## Crystals of three elements, minimum direct gap and effective hole mass

Here are 12 crystals of three elements. Their minimum direct gap and effective hole mass were calculated with r2SCAN+rVV10 in VASP. All structures had been relaxed with r2SCAN+D3(BJ) before these runs. Mean atomic masses are from the formulas, not from the runs.

| crystal | structure | minimum direct gap (eV) | mean atomic mass (u) | hole mass (mₑ) |
|---|---|---|---|---|
| H4C8N | P-1 | 1.598 | 8.78 | 2.937 |
| H5C9Cl | P-1 | 1.263 | 9.91 | 3.175 |
| C8NCl4 | P-1 | 1.259 | 19.38 | 5.463 |
| MgCu2F12 | P-4m2 | 0.489 | 25.29 | 1.927 |
| WMo3S8 | Imm2 | 1.655 | 60.68 | 0.706 |
| CdSnO2 | P4mm | 1.185 | 65.78 | 0.726 |
| Ga4Se3S | Cm | 1.563 | 68.48 | 0.353 |
| PtSn2S6 | C2/m | 1.737 | 69.43 | 0.842 |
| ZrIN | Pmmn | 1.666 | 77.38 | 0.403 |
| SrSnBr4 | P4/nmm | 3.146 | 87.66 | 1.000 |
| ZrHf3Se8 | C2/m | 0.915 | 104.87 | 0.536 |
| HfPtSe4 | P2/m | 0.750 | 114.91 | 0.372 |

Where the mean atomic mass is higher, the effective hole mass is mostly smaller. SrSnBr4 breaks the pattern relative to WMo3S8, with a higher mean atomic mass (87.66 u vs 60.68 u) but a larger effective hole mass (1.000 mₑ vs 0.706 mₑ).